My calculations with PBEsol in the unnamed plane-wave code gave the maximum zone-centre phonon frequency without LO shift and Drude plasma energy of the 13 crystals of four elements shown in the table.

| crystal | structure | max. phonon at Γ, no LO shift (cm⁻¹) | Drude plasma energy (eV) |
|---|---|---|---|
| CuPtIrRu | P4mm | 258 | 5.9 |
| NbNiWMo | F-43m | 228 | 4.9 |
| TaW2CN2 | Cm | 684 | 4.6 |
| Al3NiCuRu | Amm2 | 389 | 4.4 |
| HfTiSiGe | Cmm2 | 351 | 4.4 |
| TiAlRhIr | P4mm | 365 | 4.3 |
| NbVPC | R3m | 646 | 4.2 |
| NbAlRhMo | P4mm | 332 | 4.2 |
| WMoSiC | P3m1 | 618 | 4.0 |
| ZrTi2WN2 | Amm2 | 675 | 3.7 |
| Ta2MoCN2 | Amm2 | 766 | 3.6 |
| HfNbCN | P3m1 | 721 | 3.4 |
| Ti2Ta2CN | P3m1 | 659 | 2.9 |

Of all the crystals in the table, CuPtIrRu has the highest Drude plasma energy (5.9 eV) and Ti2Ta2CN the lowest (2.9 eV). In general I found that a higher Drude plasma energy goes together with a lower maximum zone-centre phonon frequency without LO shift, but not in every case.

For TaW2CN2 and NbAlRhMo, the relation is reversed. The Drude plasma energy of TaW2CN2 is higher (4.6 eV against 4.2 eV), but its maximum zone-centre phonon frequency without LO shift is higher (684 cm⁻¹ against 332 cm⁻¹). The mean Drude plasma energy is 3.6 eV among the 5 crystals that contain nitrogen and 4.5 eV among those that do not. Not all of these crystals are necessarily possible to make, and calculations like mine cannot show which are. Some exist only on paper.